For 10 crystals that contain magnesium, the table gives the band gaps calculated with LDA in VASP. Before these calculations, all structures were relaxed with r2SCAN. No calculation is involved in the mean atomic mass, which is taken from the formula.

```
crystal     structure  band gap (eV)  mean atomic mass (u)
MgZn2N2         P-3m1          0.368                 36.62
Mg4Se3S         P-6m2          2.019                 45.77
MgSiN2           R-3m          4.247                 20.10
MgZn2CdO4        Amm2          0.682                 41.43
MgPbSeS        P4/mmm          0.000                 85.63
Mg3Sn        P6_3/mmc          0.000                 47.91
MgHg2S3          Imm2          0.419                 86.94
MgMoN2       P6_3/mmc          0.743                 37.07
MgO               R3m          3.497                 20.15
Mg2GeSnSe6         R3          0.000                 71.38
```

As a rule, a higher mean atomic mass goes with a smaller band gap in this table, though not in every case. Against the tendency, Mg4Se3S has a higher mean atomic mass than MgZn2N2 (45.77 u against 36.62 u) and still a band gap that is larger, 2.019 eV against 0.368 eV. Similarly, the mean atomic mass of MgHg2S3 (86.94 u) is higher than that of Mg3Sn (47.91 u), and yet the band gap of MgHg2S3, 0.419 eV, is larger than the 0.000 eV of Mg3Sn.